For 7 crystals that contain sulfur, the formation energy and volume per atom were calculated with PBE+D3(BJ) using GPAW 26.7.0, and the results are given below. The mean atomic mass is not a calculated result but follows from the formula.

| crystal | mean atomic mass (u) | formation energy (eV/atom) | volume per atom (Å³) |
|---|---|---|---|
| WMo3Se2S6 (Pmm2) | 68 | -0.9195 | 17.92 |
| SnSeS (P2/m) | 77 | -0.4597 | 23.98 |
| NbMoS4 (Pm) | 53 | -1.0999 | 17.61 |
| GeSnSe3S (Pm) | 77 | -0.2888 | 23.04 |
| TaPtSe2S2 (C2/m) | 100 | -0.5794 | 20.11 |
| Mo4Te2Se5S (Pm) | 89 | -0.6047 | 20.36 |
| TiSnTeS3 (P3m1) | 65 | -0.8099 | 22.36 |

The largest volume per atom in the table belongs to SnSeS (23.98 Å³), the smallest to NbMoS4 (17.61 Å³). Where the volume per atom is larger, the formation energy is usually higher too.

Against this tendency, TiSnTeS3 combines a larger volume per atom than TaPtSe2S2 (22.36 Å³ against 20.11 Å³) with a formation energy that is lower (-0.8099 eV/atom against -0.5794 eV/atom). A mean volume per atom of 23.13 Å³ holds for the 3 crystals that contain tin, and a mean of 19.00 Å³ for all others.